# Computed band gaps for crystals of space group P-43m that contain arsenic

Listed below are 6 crystals of space group P-43m that contain arsenic together with their band gaps. These values were obtained from calculations with PBE0 performed in PySCF 2.15.1. These calculations were performed on structures relaxed in advance with PBEsol. Values of the mean atomic mass were taken from the chemical formula and did not come from the calculations.

| crystal | mean atomic mass (u) | band gap (eV) |
|---|---|---|
| In4SbAs3 | 101 | 0.00 |
| In4Sb3As | 112 | 0.00 |
| GaIn3As4 | 89 | 1.14 |
| Ga3InAs4 | 78 | 1.58 |
| Al4Sb3As | 69 | 2.11 |
| AlB3As4 | 45 | 2.26 |

A mean band gap of 0.70 eV was found for the 3 crystals that contain antimony, and one of 1.66 eV for the rest. In most cases, a higher mean atomic mass was accompanied by a smaller band gap.